Band gaps for a set of crystals of space group P2/c that contain oxygen

For 8 crystals of space group P2/c that contain oxygen, the band gaps were calculated with r2SCAN, using VASP 6.6.1, and the results are collected in the following table. Before the values were computed, the structures were relaxed with PBEsol. No calculation is needed for the mean atomic mass, which is determined by the formula of each crystal.

```
crystal  band gap (eV)  mean atomic mass (u)
LuTaO4            4.51                    70
LaTaO4            4.39                    64
HfSnO4            4.05                    60
ScTaO4            4.62                    48
TaAlO4            4.18                    45
NbInO4            3.79                    45
K3SbO4            2.57                    38
Na3SbO4           2.88                    32
```

Of the crystals listed, ScTaO4 has the largest band gap (4.62 eV), while K3SbO4 has the smallest band gap (2.57 eV). The mean atomic mass and the band gap are seen to rise together in most cases, so that crystals with a higher mean atomic mass tend to show a larger band gap. The trend does not hold for LaTaO4 and ScTaO4: although LaTaO4 has the higher mean atomic mass of the two (64 u against 48 u), its band gap of 4.39 eV is smaller than the 4.62 eV of ScTaO4. If the crystals that contain tantalum are taken separately, 4 in number, their mean band gap is found to be 4.42 eV, compared with 3.32 eV for the remainder.